## Calculated distance to the site's neighbours and change in volume per atom across point defects in crystals that contain sodium

Here we compare 10 point defects in crystals that contain sodium by their distance to the site's neighbours and change in volume per atom. Every value comes from a SevenNet-l3i5 calculation in SevenNet 0.13.0.

```
crystal,crystal structure,defect,mean distance to neighbours (Å),change in volume (%)
NaLi3C4,Pmm2,"P-doped, cell of 32 atoms",1.6189,2.7
Na3N,P6/mmm,"C-doped, cell of 32 atoms",2.5650,2.1
Na2BrN,P-6m2,"O-doped, cell of 32 atoms",1.4245,4.1
Na3AuS2,R-3c,12.5% As,2.4390,2.7
Ba2NaTa3O9,P-3m1,"S-doped, cell of 30 atoms",2.3963,2.6
NaBi2,cubic Laves,"Sn-doped, cell of 24 atoms",3.2156,-1.0
K2NaCl3,P-3m1,"O-doped, cell of 24 atoms",2.9825,-1.8
NaNbO3,R3c,12.5% Zn,2.2360,-1.7
NaS,P6_3/mmc,"Sb-doped, +1% biaxial strain in the (0001) plane, cell of 32 atoms",2.5345,1.1
NaCa2TlI6,Amm2,"Cl-doped, cell of 30 atoms",3.0963,-1.7
```

Sort the crystals by change in volume per atom, and their distances to the site's neighbours mostly run the other way. The trend does not hold for C-doped Na3N and NaNbO3 with 12.5% Zn. The change in volume per atom of C-doped Na3N (2.1 %) exceeds that of NaNbO3 with 12.5% Zn (−1.7 %), while the distance to the site's neighbours of C-doped Na3N (2.5650 Å) is larger than the 2.2360 Å of NaNbO3 with 12.5% Zn. Compare Sn-doped NaBi2 with O-doped K2NaCl3 and the rule fails again. The change in volume per atom is larger for Sn-doped NaBi2, −1.0 % rather than −1.8 %. The distance to the site's neighbours, however, is larger for Sn-doped NaBi2: 3.2156 Å, where O-doped K2NaCl3 has 2.9825 Å.